**Band gap and effective hole mass of crystals of 5 elements**

For 9 crystals of 5 elements, we calculated the band gap and effective hole mass with PBE in VASP 6.6.1, and the results are gathered in the table below. All structures had first been relaxed with PBEsol, and the calculations were then done on those structures.

| crystal | structure | band gap (eV) | hole mass (mₑ) |
|---|---|---|---|
| Y4Sc2GaInN8 | Cm | 0.79 | 0.58 |
| YScTaNbO8 | P2 | 3.69 | 2.03 |
| HfTiSiSnO8 | I-4m2 | 2.65 | 1.46 |
| Zn3Cd3TeSe3S2 | Cm | 0.90 | 0.27 |
| Zn3Cd3Te2Se3S | Cm | 0.96 | 0.23 |
| CsRbScTlCl6 | F-43m | 3.28 | 0.65 |
| Al2Ga3InAs4N2 | Cm | 0.79 | 0.50 |
| BaSr4Ta2Nb2O15 | P3m1 | 3.20 | 1.46 |
| ZrZn2Cu4GeS8 | Amm2 | 0.57 | 0.47 |

Crystals with a larger band gap mostly have a larger effective hole mass as well, although this is a tendency rather than a strict rule. An exception appears with Zn3Cd3Te2Se3S and Y4Sc2GaInN8. The effective hole mass of Zn3Cd3Te2Se3S is smaller (0.23 mₑ, against 0.58 mₑ for Y4Sc2GaInN8), even though Zn3Cd3Te2Se3S has the larger band gap (0.96 eV, against 0.79 eV). The band gap ranges from 0.57 eV for ZrZn2Cu4GeS8 up to 3.69 eV for YScTaNbO8. Averaged over the 3 crystals that contain oxygen, the band gap is 3.18 eV, compared with 1.21 eV for the remaining crystals.

Band gaps calculated with PBE are usually smaller than measured ones.